### Computed mean nearest-neighbour distance and density across crystals that contain silver

This brief covers 7 crystals that contain silver. Their mean nearest-neighbour distance and density were calculated with AM05, run in SIESTA 5.4.2. These results say nothing about whether every crystal listed can be made, and some of them exist only on paper.

| crystal | structure | mean nearest-neighbour distance (Å) | density (g/cm³) |
|---|---|---|---|
| AgBF4 | Cmcm | 1.600 | 3.9 |
| In2CuAgSe2S2 | P-4 | 2.434 | 5.3 |
| Ag6SeC | P-6m2 | 2.450 | 9.0 |
| Mg2InAgS4 | I-42m | 2.482 | 3.5 |
| Li3ZnAg4 | Im-3m | 2.681 | 7.2 |
| In4Ni3Ag | P4/mmm | 2.733 | 9.5 |
| InAg9AuBi | P3m1 | 2.887 | 11.3 |

- Of all the entries, InAg9AuBi has the highest density, at 11.3 g/cm³. The lowest density, 3.5 g/cm³, is found for Mg2InAgS4.
- The mean nearest-neighbour distance and the density broadly move together: crystals with a larger mean nearest-neighbour distance generally have a higher density.
- Mg2InAgS4 and In2CuAgSe2S2 run against this: Mg2InAgS4 has the larger mean nearest-neighbour distance (2.482 Å against 2.434 Å), yet its density is lower, 3.5 g/cm³ against 5.3 g/cm³.
- In2CuAgSe2S2 and Ag6SeC have nearly the same mean nearest-neighbour distance (2.434 Å and 2.450 Å) but clearly different density: 5.3 g/cm³ against 9.0 g/cm³.